This table gives the elastic constant C12, density of states near the Fermi level and Fermi velocity of 6 elemental crystals. The figures were calculated, using r2SCAN+D3(BJ) within VASP.

```
crystal   C12 (GPa)  DOS within 0.2 eV of the Fermi level (states/eV per atom)  mean Fermi velocity (×10⁵ m/s)
Ag (fcc)      103.0                                                       0.25                            14.8
Au (fcc)      159.1                                                       0.27                            14.3
Ag (bcc)      114.6                                                       0.27                            14.4
Al (fcc)       69.6                                                       0.35                            15.3
Al (hcp)       69.4                                                       0.38                            15.2
K (bcc)         3.3                                                       0.69                             9.0
```

The elastic constant C12 ranges from 3.3 GPa for K up to 159.1 GPa for Au. The density of states near the Fermi level and the elastic constant C12 tend to move in opposite directions: a higher density of states near the Fermi level mostly goes with a lower elastic constant C12.

Compare Au with Ag (fcc). The density of states near the Fermi level is 0.27 states/eV per atom for Au and 0.25 states/eV per atom for Ag (fcc), so Au has the higher density of states near the Fermi level, but its elastic constant C12 is higher: 159.1 GPa against 103.0 GPa. The mean elastic constant C12 is 110.6 GPa among the 3 crystals that have the fcc structure and 62.4 GPa among those that do not.